### Minimum direct gap and lattice parameter a of crystals with the wurtzite structure

For 6 crystals with the wurtzite structure, the minimum direct gap and lattice parameter a were calculated with PBEsol+D3(BJ) using Quantum ESPRESSO, and the results are collected in the table below.

```
crystal  minimum direct gap (eV)   a (Å)
BAs                        2.252  3.3376
BP                         2.695  3.1571
AlN                        4.219  3.0981
AgH                        1.879  3.0979
CuH                        1.341  2.7816
BN                         8.261  2.5334
```

At 3.3376 Å, the lattice parameter a of BAs exceeds that of every other entry, and at 2.5334 Å, the lattice parameter a of BN is below all the rest. No clear relationship between the lattice parameter a and the minimum direct gap emerges from this table.